Point defects in crystals that contain antimony: calculated distance to the site's neighbours and change in volume per atom

For 14 point defects in crystals that contain antimony, the table gives the distance to the site's neighbours and change in volume per atom as we calculate them with r2SCAN, using VASP 6.6.1.

\begin{tabular}{lrrrr}
\hline
crystal & crystal structure & defect & mean distance to neighbours (Å) & change in volume (\%) \\
\hline
In6Sb5P & P-3m1 & 20\% Sn & 3.10 & 0.18 \\
LiSb & P4/mmm & Au-doped, cell of 32 atoms & 3.09 & 0.42 \\
BaCdSbF & P4/nmm & 25\% Te & 3.03 & 0.89 \\
IrSb3 & Im-3 & Pb-doped, cell of 32 atoms & 2.86 & 0.60 \\
AlGa2In3Sb6 & P3m1 & Sn-doped, cell of 36 atoms & 2.84 & 0.73 \\
Al2In2Sb3As & Pmm2 & 12.5\% Ti & 2.73 & -0.54 \\
GaSb & wurtzite & Ge-doped, cell of 36 atoms & 2.71 & 1.08 \\
AlIn2SbAs2 & P3m1 & Ge-doped, cell of 24 atoms & 2.67 & 0.84 \\
Al2In5Sb2As5 & R3m & 16.7\% Si & 2.58 & 0.18 \\
In2SbAs & P-4m2 & 6.25\% Zn & 2.57 & -1.75 \\
Al5SbAs2P2 & R3m & Ge-doped, cell of 30 atoms & 2.51 & 0.56 \\
Ga3SbAs2 & P3m1 & S-doped, cell of 36 atoms & 2.49 & -0.75 \\
Al4SbP3 & Cm & Ge-doped, cell of 32 atoms & 2.47 & 0.07 \\
CsSbO3 & cubic perovskite & 12.5\% Sn & 2.15 & 0.88 \\
\hline
\end{tabular}

The change in volume per atom is largest for Ge-doped GaSb, at 1.08 %, and smallest for In2SbAs with 6.25% Zn, at −1.75 %. For these crystals, the distance to the site's neighbours tells us little about the change in volume per atom: the two show no clear relation. The 6 crystals that contain arsenic have a mean change in volume per atom of −0.24 %, the others one of 0.61 %.